## Data brief: density and density of states near the Fermi level of crystals that contain aluminium

The table lists density and density of states near the Fermi level for 14 crystals that contain aluminium. All values were calculated with PBE in VASP 6.6.1.

| crystal | density (g/cm³) | DOS within 0.2 eV of the Fermi level (states/eV per atom) |
|---|---|---|
| VAl2 (P6/mmm) | 3.927 | 1.0 |
| TaAl2Ni (I-4m2) | 8.226 | 0.8 |
| Mn3AlC (Pm-3m) | 6.168 | 0.8 |
| Al2NiRh (P3m1) | 6.420 | 0.6 |
| MnAl (P4/mmm) | 5.145 | 0.5 |
| AlSn (CsCl type) | 5.320 | 0.5 |
| Al2NiAg (R3m) | 6.073 | 0.5 |
| BaAl4Si3 (P4/mmm) | 3.144 | 0.4 |
| Al3Pt (C2/m) | 7.347 | 0.3 |
| Al3In3Ni4 (P2/m) | 6.803 | 0.3 |
| La2MnAlO6 (R-3) | 6.454 | 0.3 |
| Al5Ni2Cu3 (P4/mmm) | 5.719 | 0.2 |
| Al2SeO2 (I4/mmm) | 4.331 | 0.1 |
| Al2B2AsN3 (Amm2) | 3.163 | 0.1 |

No clear trend links the density of states near the Fermi level to the density here. No crystal here exceeds TaAl2Ni in density, at 8.226 g/cm³. None falls below BaAl4Si3, at 3.144 g/cm³.